Calculations with r2SCAN in the unnamed code gave the degree of spin polarisation near the Fermi level and net spin moment per atom of the 9 crystals of space group R-3m that contain cobalt listed here. Structural relaxation had been carried out earlier with a different method, PBE.

| crystal | degree of spin polarisation (%) | net moment per atom (μB) |
|---|---|---|
| Al2CoB6 | 34 | 0.2 |
| TiNbAl2Co4 | 100 | 0.4 |
| Co3Cu3Sn2 | 42 | 0.5 |
| Co2Cu3 | 50 | 0.7 |
| Co2Au3 | 62 | 0.8 |
| Mn2GaTlCo4 | 45 | 1.4 |
| Co3Ir | 67 | 1.6 |
| Fe4Co3 | 68 | 2.4 |
| Fe3Co2 | 41 | 2.4 |

TiNbAl2Co4 showed the highest degree of spin polarisation near the Fermi level in the table (100 %), while the lowest degree of spin polarisation near the Fermi level, 34 %, was found for Al2CoB6. The degree of spin polarisation near the Fermi level of a crystal here gave no useful indication of its net spin moment per atom.